Calculated band gaps for crystals of space group Cm

For 10 crystals of space group Cm, the band gaps were calculated with TPSS, using VASP 6.6.1, and the results are collected in the following table. Structural relaxation was carried out beforehand, with PBE. Unlike the other columns, the mean atomic mass is not calculated but taken from the formula.

| crystal | band gap (eV) | mean atomic mass (u) |
|---|---|---|
| AlIn4BiP4 | 0.00 | 81.9 |
| AlIn4AsP4 | 0.72 | 68.5 |
| AlGa5As6 | 0.51 | 68.8 |
| Si4Ge3Sn3 | 0.00 | 68.6 |
| TaNbC2 | 0.00 | 74.5 |
| Co2RhRu | 0.00 | 80.5 |
| GaIn2BiSb2 | 0.00 | 125.3 |
| AlGa2As3 | 0.67 | 65.2 |
| AlGa5N6 | 2.00 | 38.3 |
| AlIn4SbP4 | 0.15 | 73.2 |

A tendency can be seen in the table: a larger band gap mostly comes with a lower mean atomic mass. An exception is AlIn4SbP4. Its band gap of 0.15 eV exceeds the 0.00 eV of Si4Ge3Sn3, but its mean atomic mass, 73.2 u, is higher than that of Si4Ge3Sn3, 68.6 u. The band gap decreases at every step of the series AlIn4AsP4 0.72 eV, AlIn4SbP4 0.15 eV, AlIn4BiP4 0.00 eV, in which one element is replaced by the next one down its group.